Calculated density and volume per atom for crystals of space group R-3m that contain gold

The table below lists the density and volume per atom of 18 crystals of space group R-3m that contain gold, calculated with EAM in LAMMPS 22 Jul 2025. The mean atomic mass in the table is not a calculated result but follows directly from the chemical formula.

```
crystal   mean atomic mass (u)  density (g/cm³)  volume per atom (Å³)
Mg2Cu3Au                 72.70            7.492                16.115
Cu4Au                    90.23           11.828                12.667
FeNi4Au2                 97.79           12.523                12.968
Ag3Au                   130.15           12.760                16.936
AuPd4                   124.53           13.621                15.182
Ni3Au2                  114.00           13.802                13.716
AuPd3                   129.06           14.011                15.296
Ag3Au2                  143.51           14.156                16.833
Ag6Au7                  155.85           14.533                17.807
FeAu                    126.41           14.828                14.156
NiAu                    127.83           14.872                14.273
AgAu                    152.42           15.099                16.762
AuPd                    151.69           15.899                15.844
Co2Au3                  141.76           15.973                14.736
CuAu4                   170.29           17.580                16.084
AgAu4                   179.15           17.585                16.916
Au                      196.97           19.222                17.015
Au5Pt3                  196.26           20.129                16.190
```

The volume per atom ranges from 12.667 Å³ for Cu4Au to 17.807 Å³ for Ag6Au7. The volume per atom and the mean atomic mass move largely in step, and a higher mean atomic mass is found mostly among the crystals whose volume per atom is larger. Among the crystals that break the pattern are Mg2Cu3Au and NiAu, where a larger volume per atom for Mg2Cu3Au (16.115 Å³ against 14.273 Å³) goes with a lower mean atomic mass (72.70 u against 127.83 u). Another departure from the trend appears with Ag3Au and CuAu4. Although the volume per atom of Ag3Au is larger (16.936 Å³ compared with 16.084 Å³ for CuAu4), its mean atomic mass (130.15 u) is lower than that of CuAu4 (170.29 u). Averaged over the 3 crystals that contain nickel, the volume per atom is 13.652 Å³, against 15.903 Å³ for the rest.